Here we compare 17 crystals that contain titanium by their density, minimum direct gap, formation energy and effective hole mass. The values are not measured but calculated, with PBEsol in VASP 6.6.1. Not every crystal considered here is necessarily one that can be made. Calculations of this type do not decide the question, and some of the crystals exist only on paper.

| crystal | structure | density (g/cm³) | minimum direct gap (eV) | formation energy (eV/atom) | hole mass (mₑ) |
|---|---|---|---|---|---|
| TiP2S6 | Fdd2 | 2.166 | 1.42 | −0.6112 | 1.36 |
| TiSiSn2O8 | P3m1 | 2.506 | 3.02 | −2.0976 | 3.04 |
| TiSi3C4 | P-4m2 | 3.406 | 1.27 | −0.1441 | 0.65 |
| CaMgTi2O6 | Imm2 | 4.015 | 2.38 | −3.1095 | 0.96 |
| ZrTi3O8 | Cm | 4.158 | 2.59 | −3.2299 | 2.75 |
| TiSi3O8 | P-43m | 4.371 | 2.74 | −2.1118 | 2.38 |
| BaCa2Ti3O9 | Cmmm | 4.743 | 2.03 | −3.2095 | 1.12 |
| KLaTiO4 | I4mm | 5.142 | 2.04 | −3.0245 | 2.03 |
| TiGeO4 | Cmmm | 5.143 | 1.21 | −2.4637 | 1.66 |
| BaTi2O5 | C2 | 5.144 | 2.58 | −3.2078 | 2.75 |
| KTiBiO4 | P4/nmm | 6.187 | 2.53 | −2.2218 | 0.95 |
| TiPbTeO2 | P4mm | 7.199 | 0.72 | −1.6776 | 0.48 |
| SrHfTiPbO6 | Pmmm | 7.965 | 2.37 | −2.9365 | 0.49 |
| TiRuTe | half-Heusler | 8.242 | 1.35 | −0.5968 | 0.61 |
| TiHgO3 | Imma | 8.688 | 1.32 | −1.9639 | 2.05 |
| TiSn2Pb3O9 | Pm | 8.703 | 2.00 | −1.7894 | 0.81 |
| TiZnGaIr | F-43m | 10.982 | 0.59 | −0.5259 | 0.49 |

By and large, minimum direct gap and effective hole mass rise together in this table, with a larger minimum direct gap usually meaning a larger effective hole mass. The tendency has exceptions. One is SrHfTiPbO6, which has a larger minimum direct gap than TiGeO4 (2.37 eV against 1.21 eV) but an effective hole mass of 0.49 mₑ, smaller than the 1.66 mₑ of TiGeO4.